The table below lists the formation energy, elastic constant C13 and elastic constant C11 of 7 crystals of three elements, all calculated with vdW-DF2 in SIESTA 5.4.2.

| crystal | structure | formation energy (eV/atom) | C13 (GPa) | C11 (GPa) |
|---|---|---|---|---|
| TiPbCl6 | R3 | -1.87 | 15.4 | 30.86 |
| Li4PH | I4_1/a | -0.70 | 15.0 | 44.95 |
| CaLiY6 | P-6m2 | 0.14 | 18.1 | 53.45 |
| LiY6In | P-6m2 | -0.01 | 23.0 | 62.81 |
| ZnSnO2 | P4mm | -1.47 | 28.2 | 100.70 |
| AlInO3 | R3m | -2.53 | 100.2 | 256.69 |
| ScAlO3 | R3m | -3.68 | 117.2 | 287.57 |

On the whole, elastic constant C13 and elastic constant C11 go together here: where the elastic constant C13 is higher, the elastic constant C11 is usually higher too. Exceptions exist. Take TiPbCl6: its elastic constant C13, 15.4 GPa, is higher than that of Li4PH, 15.0 GPa. Yet its elastic constant C11, 30.86 GPa, is lower than that of Li4PH, 44.95 GPa.